### Crystals that contain gallium: calculated Fermi velocity and density of states near the Fermi level

For 8 crystals that contain gallium, the Fermi velocity and density of states near the Fermi level were calculated with LDA using Quantum ESPRESSO 7.5 and are given below. The structures used here had been relaxed with r2SCAN in a previous step. The mean atomic mass is derived from the composition and does not depend on the calculations.

\begin{tabular}{lrrr}
\hline
crystal & mean atomic mass (u) & mean Fermi velocity (×10⁵ m/s) & DOS within 0.2 eV of the Fermi level (states/eV per atom) \\
\hline
GaAuTe2 (P-3m1) & 130 & 7.193 & 0.46 \\
GaAuS2 (P-3m1) & 83 & 3.913 & 0.32 \\
GaSnTe2 (P4/mmm) & 111 & 5.629 & 0.55 \\
GaAuSe2 (P-3m1) & 106 & 5.775 & 0.38 \\
MnGa2 (P4/mmm) & 65 & 3.683 & 0.51 \\
GaSb (I-4m2) & 96 & 11.701 & 0.40 \\
Cr2Ga (I4/mmm) & 58 & 2.711 & 0.87 \\
Ca3Ga (Fm-3m) & 47 & 3.857 & 0.73 \\
\hline
\end{tabular}

The Fermi velocity ranges from 2.711 ×10⁵ m/s for Cr2Ga to 11.701 ×10⁵ m/s for GaSb. As a tendency, the Fermi velocity is higher for the crystals with a higher mean atomic mass. GaSnTe2 and GaSb run against this tendency. The mean atomic mass is 111 u for GaSnTe2 and 96 u for GaSb, but the Fermi velocity of GaSnTe2, 5.629 ×10⁵ m/s, is lower than that of GaSb, 11.701 ×10⁵ m/s. Along GaAuS2 3.913 ×10⁵ m/s, GaAuSe2 5.775 ×10⁵ m/s, GaAuTe2 7.193 ×10⁵ m/s, where a single element moves down its group, the Fermi velocity grows at each step.